### Minimum direct gaps for a set of crystals that contain selenium

With PBEsol+D3(BJ) in PySCF, the minimum direct gaps were calculated for 6 crystals that contain selenium. The table collects the results. These calculations start from structures that had already been relaxed with r2SCAN. The column for mean atomic mass comes straight from the formula of each crystal, not from the calculations.

```
crystal,minimum direct gap (eV),mean atomic mass (u)
Ca2SeS (P4/mmm),2.4,47.8
Sr2SeS (P4/mmm),2.6,71.6
ZnSe (wurtzite),1.2,72.2
Cd5TeSe2S2 (I-4m2),0.3,91.2
Ba2SeS (P4/mmm),2.0,96.4
Pb5TeSe2S2 (I-4m2),0.3,138.6
```

Crystals with a larger minimum direct gap mostly have a lower mean atomic mass, though not every pair follows this. For Sr2SeS and Ca2SeS the tendency is reversed: minimum direct gap 2.6 eV against 2.4 eV, mean atomic mass 71.6 u against 47.8 u, so Sr2SeS has the larger minimum direct gap but the higher mean atomic mass.